The table lists maximum zone-centre phonon frequency without LO shift and minimum optical phonon frequency for 16 crystals that contain germanium. All values were calculated with CHGNet 0.3.0 in the chgnet package.

\begin{tabular}{lrrr}
\hline
crystal & structure & max. phonon at Γ, no LO shift (cm⁻¹) & min. optical phonon at Γ (cm⁻¹) \\
\hline
CaTi2GeO6 & Fm-3m & 935.5 & -344.36 \\
Ge2TeS & P4/mmm & 65.6 & -237.51 \\
Ca2HfGeO6 & P4/mmm & 819.4 & -185.87 \\
CsGeBr3 & cubic perovskite & 68.5 & -122.23 \\
Mg2Co3GeO6 & P3m1 & 551.0 & -100.94 \\
SiGeSnO6 & P2 & 1000.3 & -78.87 \\
GeO2 & P6\_222 & 888.8 & -76.20 \\
ZrSiGeO6 & P2 & 1027.2 & -57.04 \\
MnGe2 & I4/mcm & 164.4 & -33.25 \\
Si3Ge5 & P3m1 & 339.2 & 25.25 \\
SiGe3 & P2\_1/m & 415.0 & 26.67 \\
Ni3GeS4O & P-6m2 & 910.8 & 50.11 \\
HfGeO4 & Pmn2\_1 & 757.8 & 78.28 \\
Si5Ge & Imm2 & 387.9 & 100.80 \\
CuGeO3 & R-3 & 655.3 & 114.02 \\
SiGeO4 & Cmmm & 816.3 & 158.13 \\
\hline
\end{tabular}

The maximum zone-centre phonon frequency without LO shift does not follow the minimum optical phonon frequency in any clear way here. The maximum zone-centre phonon frequency without LO shift is highest for ZrSiGeO6 (1027.2 cm⁻¹). It is lowest for Ge2TeS (65.6 cm⁻¹). The mean maximum zone-centre phonon frequency without LO shift is 836.2 cm⁻¹ for crystals that contain oxygen. There are 10 of them. The remaining crystals average 240.1 cm⁻¹.

A negative value in this table stands for an imaginary phonon frequency. An imaginary frequency means that the structure is not stable in this form.